I ran PBE calculations in VASP 6.6.1 for 16 crystals of space group R3m that contain arsenic, and the table gives the formation energy and density that came out of them. Unlike the other columns, the mean atomic mass follows from the formula alone. PBE usually gives volumes slightly larger than measured, and so densities slightly too low.

| crystal | mean atomic mass (u) | formation energy (eV/atom) | density (g/cm³) |
|---|---|---|---|
| HgSnBiAs | 150.80 | 0.14 | 7.100 |
| GaInBiAs | 117.11 | -0.11 | 6.175 |
| In2SbAs | 106.58 | -0.16 | 5.356 |
| Al2In3Bi2As3 | 104.11 | -0.12 | 5.583 |
| GaIn6As7 | 91.65 | -0.24 | 5.282 |
| Ga3InSb2As2 | 89.67 | -0.21 | 5.244 |
| Al2In3Sb2As3 | 86.67 | -0.21 | 4.830 |
| GaIn3As2N2 | 74.01 | 0.11 | 5.850 |
| Al2In3As4P | 72.91 | -0.32 | 4.580 |
| Al2GaIn2As5 | 72.79 | -0.33 | 4.662 |
| AlGaIn2As3N | 70.64 | -0.05 | 5.096 |
| Ga4BAs5 | 66.43 | -0.15 | 4.997 |
| AlInB2As4 | 57.89 | 0.11 | 4.824 |
| GaBAs2 | 57.59 | 0.04 | 5.122 |
| Al5As2P2N | 36.07 | -0.49 | 3.040 |
| Al8AsP7 | 31.72 | -0.61 | 2.488 |

On the whole, the formation energy is higher where the density is higher, though not in every case. In2SbAs and AlInB2As4 go against this: with 5.356 g/cm³ against 4.824 g/cm³, In2SbAs has the higher density, while its formation energy (-0.16 eV/atom) is lower than that of AlInB2As4 (0.11 eV/atom).

A similar density does not guarantee a similar formation energy. Al2In3Sb2As3 has 4.830 g/cm³ and AlInB2As4 has 4.824 g/cm³, but their formation energies are -0.21 eV/atom and 0.11 eV/atom. The formation energy ranges from -0.61 eV/atom for Al8AsP7 to 0.14 eV/atom for HgSnBiAs. If I take the 3 crystals that contain phosphorus, their formation energies average -0.47 eV/atom. For the rest of the table the average is -0.09 eV/atom.